**Longitudinal speed of sound and volume per atom across a set of crystals of four elements**

The table lists longitudinal speed of sound and volume per atom for 7 crystals of four elements, all calculated with SevenNet-l3i5 in SevenNet.

```json
[
  {"crystal": "Mg3PbTe2Se2 (Pm)", "longitudinal speed of sound (km/s)": 3.00, "volume per atom (Å³)": 33.82},
  {"crystal": "In8Sb6AsP (Imm2)", "longitudinal speed of sound (km/s)": 3.39, "volume per atom (Å³)": 34.41},
  {"crystal": "Sr3LiTaO6 (R-3c)", "longitudinal speed of sound (km/s)": 5.24, "volume per atom (Å³)": 14.53},
  {"crystal": "MgZn5Cd2O8 (Pm)", "longitudinal speed of sound (km/s)": 5.45, "volume per atom (Å³)": 13.42},
  {"crystal": "YGa3Cu4O8 (C2/m)", "longitudinal speed of sound (km/s)": 5.91, "volume per atom (Å³)": 12.38},
  {"crystal": "Ca3Hf4SnO12 (Im-3)", "longitudinal speed of sound (km/s)": 6.24, "volume per atom (Å³)": 13.32},
  {"crystal": "Sc2TaNbO8 (P2)", "longitudinal speed of sound (km/s)": 6.71, "volume per atom (Å³)": 12.04}
]
```

The volume per atom and the longitudinal speed of sound tend to move in opposite directions: a crystal whose volume per atom is larger usually has a lower longitudinal speed of sound. Against the trend, the longitudinal speed of sound of In8Sb6AsP (3.39 km/s) is higher than that of Mg3PbTe2Se2 (3.00 km/s), even though the volume per atom of In8Sb6AsP is larger, 34.41 Å³ against 33.82 Å³. Of the crystals in the table, Sc2TaNbO8 has the highest longitudinal speed of sound, 6.71 km/s, and Mg3PbTe2Se2 the lowest longitudinal speed of sound, 3.00 km/s.